**Tabulated formation energy, density of states near the Fermi level and mean nearest-neighbour distance for crystals of space group R-3m**

The table that follows gives calculated values of formation energy, density of states near the Fermi level and mean nearest-neighbour distance for 10 crystals of space group R-3m. All calculations were run in VASP 6.6.1 with PBEsol.

```
crystal    formation energy (eV/atom)  DOS within 0.2 eV of the Fermi level (states/eV per atom)  mean nearest-neighbour distance (Å)
Sc2CO                           -2.00                                                        0.1                                2.258
Hf2Ti2CN3                       -1.71                                                        0.3                                2.183
Zr2HfV2N5                       -1.61                                                        0.5                                2.157
Ta2Nb2WC5                       -0.49                                                        0.4                                2.203
AlGaAu                          -0.35                                                        0.3                                2.592
TiW3                            -0.07                                                        0.9                                2.718
Ag2TeSe                         -0.02                                                        0.5                                2.755
MnNiTe2                          0.00                                                        0.5                                2.672
MnCoPt6                          0.05                                                        1.3                                2.643
InBi                             0.06                                                        0.6                                3.407
```

Of the crystals listed, InBi has the highest formation energy, at 0.06 eV/atom, and Sc2CO the lowest, at -2.00 eV/atom. Crystals with a larger mean nearest-neighbour distance tend to have a higher formation energy as well. A comparison of Sc2CO with Zr2HfV2N5 runs the other way. With 2.258 Å against 2.157 Å, the mean nearest-neighbour distance of Sc2CO is larger, while its formation energy, -2.00 eV/atom against -1.61 eV/atom, is lower. Of the crystals listed, 3 contain carbon. Their mean formation energy is -1.40 eV/atom, against -0.28 eV/atom for the remainder. Between Hf2Ti2CN3 and Ta2Nb2WC5, the mean nearest-neighbour distance hardly differs (2.183 Å compared with 2.203 Å), while the formation energy differs markedly (-1.71 eV/atom compared with -0.49 eV/atom).

Not all of these crystals need exist outside of calculation. Results of this kind leave open whether they can be made.